## Calculated density of states near the Fermi level, mean nearest-neighbour distance and density for crystals of three elements

Using CP2K and the PBE method, we computed the density of states near the Fermi level, mean nearest-neighbour distance and density for 12 crystals of three elements, and the table gathers them in one place. One column is different in kind: the mean atomic mass is simply worked out from the formula of each crystal.

```
crystal                DOS within 0.2 eV of the Fermi level (states/eV per atom)  mean nearest-neighbour distance (Å)  mean atomic mass (u)  density (g/cm³)
CrMoN2 (Pmm2)                                                              0.661                                2.101                  44.0              7.9
Ti4CN3 (Cmmm)                                                              0.375                                2.127                  30.7              5.2
Ga2AsN (P3m1)                                                              0.145                                2.129                  57.1              5.4
Ga4As3N (P3m1)                                                             0.088                                2.299                  64.7              5.2
Al4CoMo (R-3m)                                                             0.583                                2.454                  43.8              4.4
VPt2Si (P2_1/m)                                                            0.777                                2.456                 117.3             13.0
LaRuSi (P4/nmm)                                                            0.710                                2.669                  89.4              6.8
TaAlOs2 (Heusler)                                                          0.050                                2.686                 147.1             16.4
Hf4Si3Ge (P2/m)                                                            0.441                                2.707                 108.9             10.0
TiAlMo2 (Heusler)                                                          1.550                                2.729                  66.7              7.1
LiGaAg2 (Heusler)                                                          0.277                                2.763                  73.1              7.5
HfCuSb (half-Heusler)                                                      0.911                                2.799                 121.3              8.9
```

There is a general tendency in the table for a higher mean atomic mass to go along with a larger mean nearest-neighbour distance. The tendency does not hold everywhere. Compared with TiAlMo2, VPt2Si has a higher mean atomic mass (117.3 u against 66.7 u) but a smaller mean nearest-neighbour distance (2.456 Å against 2.729 Å).